Reading a table of maximum atomic spin moment and volume per atom for crystals of four elements

Here we look at 14 crystals of four elements. For each one, the maximum atomic spin moment and volume per atom were computed with PBE+U, using VASP, and the results are collected in the table.

| crystal | max. spin moment of an atom (μB) | volume per atom (Å³) |
|---|---|---|
| K3MgNi2F9 (P4/mmm) | 1.85 | 13.39 |
| Rb2CrGe3O9 (R3) | 2.12 | 16.61 |
| BaEu2Ir4Ge16 (I4/mmm) | 6.72 | 21.03 |
| Mg3MnNi3O8 (R-3m) | 3.11 | 9.98 |
| CdFeBO4 (Pnma) | 4.28 | 11.03 |
| Sr2MnSn2O7 (P-42_1m) | 4.55 | 17.69 |
| Al2Fe2Bi2O9 (Pbam) | 4.30 | 13.42 |
| VMnAgF6 (C2) | 4.68 | 14.84 |
| Ba3LaMn2O8 (Amm2) | 3.65 | 14.92 |
| V3MnNi2O9 (Cmc2_1) | 3.88 | 10.57 |
| CrGaFeO4 (Imma) | 3.71 | 11.10 |
| Sr2Eu2Zn3Si5 (P-6m2) | 6.73 | 23.62 |
| Eu2CoSn2O7 (P-42_1m) | 6.72 | 17.13 |
| Rb3Mn2PbF9 (P4/mmm) | 4.68 | 18.59 |

Start by finding the ends of the range. Sr2Eu2Zn3Si5 has the largest maximum atomic spin moment in the table, 6.73 μB, and K3MgNi2F9 has the smallest maximum atomic spin moment, 1.85 μB. In this table, maximum atomic spin moment and volume per atom tend to move in the same direction, with a larger maximum atomic spin moment in most cases pairing with a larger volume per atom. The trend breaks for CdFeBO4 and Rb2CrGe3O9: CdFeBO4 has a larger maximum atomic spin moment (4.28 μB, against 2.12 μB for Rb2CrGe3O9), but the volume per atom of CdFeBO4 is smaller, at 11.03 Å³ against 16.61 Å³.